Here we collect the density, mean nearest-neighbour distance and formation energy of 19 crystals that contain magnesium. The values come from calculations with SevenNet-l3i5, run in SevenNet.

```
crystal                density (g/cm³)  mean nearest-neighbour distance (Å)  formation energy (eV/atom)
Mg14CdSb (P-6m2)                 2.613                                 3.15                     -0.0392
MgCdPb2As4 (I-4)                 5.789                                 2.69                     -0.0722
MgZnHg2Te4 (I-4)                 6.041                                 2.75                     -0.4180
Mg2Hg3Te5 (Imm2)                 5.921                                 2.84                     -0.4457
Mg2Zn2Si4P5N3 (P1)               3.120                                 2.01                     -0.4979
MgHgTeSe (R3m)                   5.556                                 2.73                     -0.6091
Mg7ZnCd2Te10 (Pm)                4.183                                 2.80                     -0.7539
LuYMgGe2 (Cmmm)                  6.558                                 2.75                     -0.7571
MgBi2O6 (P4_2/mnm)               7.406                                 2.11                     -1.2385
MgZn3Cu2O6 (R3)                  5.030                                 1.98                     -1.2407
MgCu2SiO4 (P-3m1)                4.648                                 1.88                     -1.3883
MgZnCd2O4 (P3m1)                 5.366                                 2.05                     -1.4722
MgZn4SnO6 (Cm)                   5.187                                 2.01                     -1.5055
MgZn5O6 (P3m1)                   4.997                                 2.00                     -1.6398
CaMg2HgO4 (R3m)                  6.085                                 2.25                     -2.0490
Mg3GaInO6 (R3m)                  4.379                                 1.99                     -2.2394
MgZnSiO4 (I2_12_12_1)            3.671                                 1.75                     -2.4016
MgZnAl4O8 (Cm)                   3.844                                 1.91                     -2.6570
MgHfO3 (R-3)                     7.103                                 2.05                     -3.1772
```

The lowest formation energy belongs to MgHfO3 (-3.1772 eV/atom). The highest belongs to Mg14CdSb (-0.0392 eV/atom). Crystals with a larger mean nearest-neighbour distance mostly have a higher formation energy as well. MgHfO3 and MgCu2SiO4 break the pattern. The mean nearest-neighbour distance is 2.05 Å for MgHfO3 and 1.88 Å for MgCu2SiO4. The formation energy is -3.1772 eV/atom for MgHfO3 and -1.3883 eV/atom for MgCu2SiO4, so that of MgHfO3 is lower. Compare Mg2Zn2Si4P5N3 and Mg3GaInO6. Their mean nearest-neighbour distance is almost equal, at 2.01 Å and 1.99 Å. Their formation energy differs, at -0.4979 eV/atom and -2.2394 eV/atom.